# Results for elastic constant C12, maximum zone-centre phonon frequency without LO shift and Young's modulus of crystals of two elements

Below, 15 crystals of two elements are listed together with their elastic constant C12, maximum zone-centre phonon frequency without LO shift and Young's modulus, which were obtained from MACE-MPA-0 calculations in MACE.

<table>
<tr><th>crystal</th><th>structure</th><th>C12 (GPa)</th><th>max. phonon at Γ, no LO shift (cm⁻¹)</th><th>Young's modulus (GPa)</th></tr>
<tr><td>Pd4Mo</td><td>I4/m</td><td>133.0</td><td>184</td><td>208</td></tr>
<tr><td>GePb</td><td>zinc blende</td><td>25.0</td><td>151</td><td>29</td></tr>
<tr><td>ScN</td><td>rock salt</td><td>94.1</td><td>288</td><td>382</td></tr>
<tr><td>CrN</td><td>rock salt</td><td>58.1</td><td>223</td><td>104</td></tr>
<tr><td>Co3Pd</td><td>R-3m</td><td>135.5</td><td>235</td><td>245</td></tr>
<tr><td>Al5Ni</td><td>R-3c</td><td>83.8</td><td>341</td><td>57</td></tr>
<tr><td>TiMo2</td><td>cubic Laves</td><td>171.6</td><td>246</td><td>194</td></tr>
<tr><td>FeW3</td><td>Fm-3m</td><td>221.5</td><td>216</td><td>266</td></tr>
<tr><td>TaB2</td><td>I4_1/amd</td><td>200.5</td><td>727</td><td>607</td></tr>
<tr><td>Ge4Pb</td><td>I-4m2</td><td>24.3</td><td>241</td><td>56</td></tr>
<tr><td>MgSe</td><td>wurtzite</td><td>39.4</td><td>262</td><td>48</td></tr>
<tr><td>Al3Mo</td><td>I4/mmm</td><td>187.9</td><td>325</td><td>208</td></tr>
<tr><td>Li2S</td><td>antifluorite</td><td>18.5</td><td>350</td><td>74</td></tr>
<tr><td>Ir3Si</td><td>Cu3Au type</td><td>275.3</td><td>160</td><td>336</td></tr>
<tr><td>Al3Fe4</td><td>I4/mmm</td><td>111.3</td><td>357</td><td>166</td></tr>
</table>

The lowest elastic constant C12 was calculated for Li2S and the highest for Ir3Si, with values of 18.5 GPa and 275.3 GPa respectively. Where the Young's modulus is higher, the elastic constant C12 is mostly higher too. An exception is found in ScN and Al3Mo: the Young's modulus of ScN is higher (382 GPa against 208 GPa), yet its elastic constant C12 is lower (94.1 GPa against 187.9 GPa).